## Calculated distance to the site's neighbours, substitution energy, change in volume per atom and gap between filled and empty levels, palladium-doped crystals

We calculate distance to the site's neighbours, substitution energy, change in volume per atom and gap between filled and empty levels for 8 palladium-doped crystals with HSE06, running the unnamed code, and list the results below.

```
crystal  crystal structure                      defect  mean distance to neighbours (Å)  substitution energy (eV)  change in volume (%)  gap between filled and empty levels (eV)
Si2N2O              Cmc2_1  Pd-doped, cell of 60 atoms                           1.9493                       9.7                   0.7                                       1.7
Si3N4               P6_3/m  Pd-doped, cell of 42 atoms                           1.9717                       9.2                   1.5                                       1.5
ZrO2              P4_2/nmc  Pd-doped, cell of 48 atoms                           1.9944                      11.1                   0.8                                       3.6
SiO2              P4_12_12  Pd-doped, cell of 24 atoms                           1.8909                      11.1                   2.4                                       1.8
CdSiP2               I-42d  Pd-doped, cell of 40 atoms                           2.3855                       0.5                  -1.5                                       1.0
TiO2              I4_1/amd  Pd-doped, cell of 30 atoms                           1.9679                       9.8                   0.4                                       3.3
Hf3N4                I-43d  Pd-doped, cell of 28 atoms                           2.3658                       8.9                   0.5                                       0.0
Ta2O5                 Cmmm  Pd-doped, cell of 28 atoms                           1.9455                      12.2                  -0.7                                       0.7
```

The distance to the site's neighbours and the substitution energy tend to move in opposite directions: a larger distance to the site's neighbours usually comes with a lower substitution energy. Compare Pd-doped ZrO2 with Pd-doped Si2N2O: the distance to the site's neighbours of Pd-doped ZrO2 is larger (1.9944 Å against 1.9493 Å), and still its substitution energy is higher, at 11.1 eV against 9.7 eV. Mean distance to the site's neighbours: 1.9496 Å for the 5 crystals that contain oxygen, 2.2410 Å for all others. The distance to the site's neighbours hardly separates Pd-doped CdSiP2 (2.3855 Å) from Pd-doped Hf3N4 (2.3658 Å). The substitution energy does, with 0.5 eV against 8.9 eV.

The defects are neutral, and their energies refer to atoms exchanged with the pure elements.